## Table of volume per atom and density, crystals of four elements

Calculated values of volume per atom and density follow for 12 crystals of four elements. Method: PET-OMAD-S. Program: UPET. Note on the mass column: it is taken from the formula and was not calculated.

```
crystal             volume per atom (Å³)  mean atomic mass (u)  density (g/cm³)
ZnH4SN2 (P2_1)                     9.916                 16.19             2.71
InB3P2N2 (Cm)                     12.811                 29.65             3.84
B5SbAsP3 (R3m)                    13.149                 34.37             4.34
Mg6Te3Se2S (P-62m)                22.534                 59.89             4.41
Si6GeSn4C (Pmn2_1)                22.395                 60.67             4.50
Al2In3As3P2 (Cm)                  24.907                 68.51             4.57
GaInSbP (P3m1)                    26.847                 84.32             5.22
Ga2In2Sb3P (R3m)                  29.117                 95.67             5.46
In4AsPN2 (I-42m)                  20.602                 74.15             5.98
YSc3In2N6 (C2/m)                  12.200                 44.79             6.10
Zr2Nb3C2N3 (Cm)                   11.295                 52.72             7.75
TaWMoP3 (P-6m2)                   14.556                 92.28            10.53
```

- The volume per atom of Ga2In2Sb3P is the largest in the set (29.117 Å³). The volume per atom of ZnH4SN2 is the smallest (9.916 Å³).
- The trend is positive. Crystals whose mean atomic mass is higher usually show a larger volume per atom.
- Compare TaWMoP3 and Mg6Te3Se2S. Mean atomic mass: 92.28 u and 59.89 u. Volume per atom: 14.556 Å³ and 22.534 Å³. So TaWMoP3 has the higher mean atomic mass but the smaller volume per atom.